### Computed density, mean nearest-neighbour distance and density of states near the Fermi level for crystals of space group Pm-3n

Using ABINIT 10.8.3 at the LDA level, I obtained the density, mean nearest-neighbour distance and density of states near the Fermi level of 9 crystals of space group Pm-3n, as listed below. The mean atomic mass is not a result of my calculations. It follows directly from the formula.

```
crystal  density (g/cm³)  mean nearest-neighbour distance (Å)  mean atomic mass (u)  DOS within 0.2 eV of the Fermi level (states/eV per atom)
V3Si                6.15                               2.3710                  45.2                                                        1.5
V3Ge                7.40                               2.3982                  56.4                                                        1.5
V3Sn                7.88                               2.4988                  67.9                                                        1.5
Ti3Ir               9.43                               2.5267                  84.0                                                        1.3
V3Au               10.74                               2.4528                  87.4                                                        1.7
Nb3Rh               9.69                               2.6133                  95.4                                                        0.8
Nb3Os              11.88                               2.6153                 117.2                                                        0.7
Ta3Sn              15.52                               2.6829                 165.4                                                        1.2
Ta3Au              18.25                               2.6382                 185.0                                                        1.3
```

In most cases, the crystal with the higher mean atomic mass also has the larger mean nearest-neighbour distance. Not every pair follows this. For V3Au the mean atomic mass is 87.4 u and for V3Sn it is 67.9 u, so V3Au has the higher mean atomic mass, yet the mean nearest-neighbour distance of V3Au, 2.4528 Å, is smaller than that of V3Sn, 2.4988 Å.

I find the largest mean nearest-neighbour distance for Ta3Sn (2.6829 Å) and the smallest for V3Si (2.3710 Å). When I follow one element down its group, the mean nearest-neighbour distance increases without exception: V3Si 2.3710 Å, V3Ge 2.3982 Å, V3Sn 2.4988 Å.